The table lists the minimum direct gap and formation energy of 20 crystals of space group R3m that contain antimony, calculated with LDA in VASP.

```
crystal     minimum direct gap (eV)  formation energy (eV/atom)
AlGaSbAs                      0.427                      -0.244
Al5SbAs2P2                    0.707                      -0.412
Al2SbAs                       0.431                      -0.262
Sb2TeSeS                      0.326                      -0.195
GaAlSb2                       0.306                      -0.125
InAlSb2                       0.472                      -0.101
Al3InSb4                      0.841                      -0.115
TaSbC2                        1.592                       0.679
ScNbCo2Sb2                    1.199                      -0.726
ScSbTeSe2                     0.595                      -0.810
InSbSe3                       0.526                      -0.377
Al3Ga2Sb5                     0.556                      -0.128
BiSbS3                        0.158                      -0.387
AlIn3Sb3P                     0.263                      -0.112
Al5SbAs3P                     0.738                      -0.392
AlGa3Sb4                      0.220                      -0.125
AlGa4Sb5                      0.209                      -0.122
VSbC2                         0.863                       0.849
Al5Sb2As2P                    0.534                      -0.309
NbSbC2                        1.323                       0.777
```

The minimum direct gap gives no clear guide to the formation energy here.